## Computed minimum direct gap, effective electron mass and effective hole mass of crystals that contain phosphorus

Calculations with revPBE in GPAW 26.7.0 gave the minimum direct gap, effective electron mass and effective hole mass shown here. The table contains 13 crystals that contain phosphorus. The structures used here come from an earlier relaxation with PBEsol.

| crystal | minimum direct gap (eV) | electron mass (mₑ) | hole mass (mₑ) |
|---|---|---|---|
| AlPO4 (I-4) | 5.998 | 0.57 | 3.98 |
| LiAsP3HO10 (C2) | 4.433 | 0.80 | 1.24 |
| Al3AsP2 (P3m1) | 2.510 | 0.32 | 0.32 |
| LiHgPO4 (Pnma) | 1.857 | 0.44 | 1.77 |
| Ga5BP6 (Cm) | 1.624 | 0.31 | 0.26 |
| AlGaInP3 (P3m1) | 1.264 | 0.13 | 0.27 |
| Ga5As3P2 (Cm) | 1.130 | 0.07 | 0.15 |
| Ga3As2P (Imm2) | 1.058 | 0.07 | 0.14 |
| AlGa2SbP2 (Imm2) | 0.859 | 0.17 | 0.20 |
| B6Sb2AsP3 (Pm) | 0.716 | 0.30 | 0.26 |
| Ga6SbAsP4 (Pm) | 0.611 | 0.09 | 0.18 |
| GaBPN (P3m1) | 0.570 | 0.24 | 0.40 |
| AlGaSbP (Pmm2) | 0.472 | 0.16 | 0.17 |

The largest effective hole mass in the table belongs to AlPO4, at 3.98 mₑ. The smallest belongs to Ga3As2P, at 0.14 mₑ. In most cases, the crystal with the larger effective hole mass also has the larger effective electron mass. Some pairs break this pattern. AlGaInP3 and AlGa2SbP2 go against this tendency. AlGaInP3 has the larger effective hole mass of the two (0.27 mₑ against 0.20 mₑ). Yet its effective electron mass is smaller (0.13 mₑ against 0.17 mₑ). GaBPN is a further exception. Its effective hole mass is larger than that of Ga5BP6, at 0.40 mₑ against 0.26 mₑ. Its effective electron mass is nevertheless smaller, at 0.24 mₑ against 0.31 mₑ. For the 3 crystals that contain oxygen, the effective hole mass averages 2.33 mₑ. For all others it averages 0.24 mₑ.